## Table of Poisson's ratios: crystals that contain aluminium

The Poisson's ratios below were calculated for 12 crystals that contain aluminium with MACE-MPA-0, using MACE 0.3.16. Mean atomic mass comes from the formula, not from the calculations. Calculations of this kind leave open whether all these crystals can be made. Some of them exist only on paper.

```
crystal             Poisson's ratio  mean atomic mass (u)
MgHfAl2O6 (R3)                0.266                    35
AlAgPbTe4 (I-4)               0.353                   122
Al3CuP2Te2 (P-4m2)            0.316                    58
Al5Ni2Cu2Ir (Cm)              0.268                    57
NbAlO4 (I4_1/a)               0.394                    31
La2AlNiO6 (P4/mmm)            0.265                    46
AlMo (Cmmm)                   0.338                    61
Hf3AlC2 (P6_3/mmc)            0.228                    98
Al4AsP3 (Cm)                  0.304                    34
Al2Ni12BiSb (Fmm2)            0.347                    68
Al5Ni (C2/m)                  0.381                    32
AlGa3O6 (R3)                  0.294                    33
```

Poisson's ratio ranges from 0.228 for Hf3AlC2 to 0.394 for NbAlO4. Here Poisson's ratio says little about mean atomic mass. With almost equal Poisson's ratios, 0.353 and 0.347, AlAgPbTe4 and Al2Ni12BiSb still differ clearly in mean atomic mass: 122 u against 68 u.